For 15 crystals that contain oxygen we calculated the net spin moments per atom with r2SCAN in VASP 6.6.1, and the results are gathered in the table below. Structure relaxation was done separately with PBE+U before the calculations shown here. The mean atomic mass is included for reference and is fixed by the formula, not by any calculation.

| crystal | structure | net moment per atom (μB) | mean atomic mass (u) |
|---|---|---|---|
| Na4FeO3 | Cc | 0.000 | 24.5 |
| Li3Cr3FeO8 | P-1 | 0.187 | 24.0 |
| Rb4V2NiO6 | C2/m | 0.308 | 46.0 |
| Li5V6O12 | P-1 | 0.478 | 23.1 |
| BaV2Cd2O8 | R-3 | 0.000 | 45.5 |
| Cs2Mn2Ge2O7 | P-31m | 0.000 | 48.7 |
| KBa2Ni3O6 | Fmmm | 0.083 | 48.8 |
| RbV2NiO7 | P2/c | 0.091 | 32.5 |
| VTl2O2F | C2/m | 0.001 | 85.1 |
| Fe2GeO5 | Cmc2_1 | 0.000 | 33.0 |
| CoNiW2O8 | C2/m | 0.417 | 51.1 |
| SrMgCr4O8 | Imm2 | 0.858 | 32.0 |
| FeAg5Ge2O8 | C2 | 0.313 | 54.3 |
| Rb2V2CrO7 | P-42_1m | 0.333 | 36.4 |
| Al2Fe2As2O9 | Pbam | 0.000 | 30.6 |

We could not find any clear connection between the net spin moment per atom and the mean atomic mass in these crystals. Taken as a group, the 3 crystals that contain chromium have a mean net spin moment per atom of 0.459 μB, the others one of 0.141 μB.